We calculated the density and mean nearest-neighbour distance of 12 crystals of space group Cm that contain selenium using PET-OMAD-S as implemented in UPET 0.3.1. The table below collects the values.

\begin{tabular}{lrr}
\hline
crystal & density (g/cm³) & mean nearest-neighbour distance (Å) \\
\hline
Mg5TeSeS3 & 3.582 & 2.5692 \\
Al4Te2SeS & 4.111 & 2.5764 \\
Zn6Cd2SeS7 & 4.565 & 2.3513 \\
Zn3CdSeS3 & 4.714 & 2.3632 \\
LiSbSe2 & 5.165 & 2.6380 \\
GeSnSeS & 5.374 & 2.6053 \\
Ga4Te2SeS & 5.589 & 2.5933 \\
Ge2Sb2Se5 & 5.744 & 2.6574 \\
In4Te2SeS & 6.079 & 2.8224 \\
KLiAg6Se4 & 6.196 & 2.6776 \\
Hg2SeS & 7.871 & 2.5725 \\
Hg6Te5Se & 7.901 & 2.7529 \\
\hline
\end{tabular}

The density ranged from 3.582 g/cm³ for Mg5TeSeS3 to 7.901 g/cm³ for Hg6Te5Se. Broadly, the crystals with the larger mean nearest-neighbour distances were also those with the higher densities. A counterexample came from LiSbSe2 and Hg2SeS: with 2.6380 Å the mean nearest-neighbour distance of LiSbSe2 was larger than the 2.5725 Å of Hg2SeS, but its density of 5.165 g/cm³ was lower than 7.871 g/cm³. The comparison of Mg5TeSeS3 with Zn6Cd2SeS7 turned up a further case. The mean nearest-neighbour distance of Mg5TeSeS3 was larger (2.5692 Å versus 2.3513 Å), and yet the density of Mg5TeSeS3 was lower (3.582 g/cm³ versus 4.565 g/cm³). The series Al4Te2SeS 4.111 g/cm³, Ga4Te2SeS 5.589 g/cm³, In4Te2SeS 6.079 g/cm³ replaced one element by the next one down its group, and the density rose with each step.

Calculations of this kind did not show whether all of these crystals could actually be made, and some of them existed only on paper.